**Results for volume per atom and formation energy of crystals that contain strontium**

For 7 crystals that contain strontium, the volume per atom and formation energy were calculated with PBE using VASP, and the values are given below. Volumes obtained with PBE are usually slightly larger than measured ones, so that densities come out slightly too low. These calculations do not establish that all of the crystals can be made. Some of them exist only on paper.

| crystal | volume per atom (Å³) | formation energy (eV/atom) |
|---|---|---|
| SrMn4Cu4As4 (I4/m) | 17.0 | -0.206 |
| SrAuBi (P6_3/mmc) | 30.8 | -0.740 |
| Sr7Ca (Fm-3m) | 53.0 | 0.009 |
| SrZr2SnO6 (P4/mmm) | 14.5 | -2.810 |
| SrCaPt10 (P6/mmm) | 18.8 | -0.530 |
| Sr2TiMoO6 (P4/mmm) | 12.5 | -2.797 |
| Sr2HfTaO6 (C2/m) | 13.7 | -3.116 |

Of all entries, Sr7Ca has the highest formation energy, at 0.009 eV/atom, while Sr2HfTaO6 has the lowest, at -3.116 eV/atom. Crystals with a higher formation energy tend to have a larger volume per atom as well. An exception is found in SrMn4Cu4As4 and SrAuBi: the formation energy of SrMn4Cu4As4 is higher (-0.206 eV/atom against -0.740 eV/atom), yet its volume per atom is smaller (17.0 Å³ against 30.8 Å³). For the 3 entries that contain oxygen, the mean formation energy comes to -2.908 eV/atom. The other entries give a mean of -0.367 eV/atom.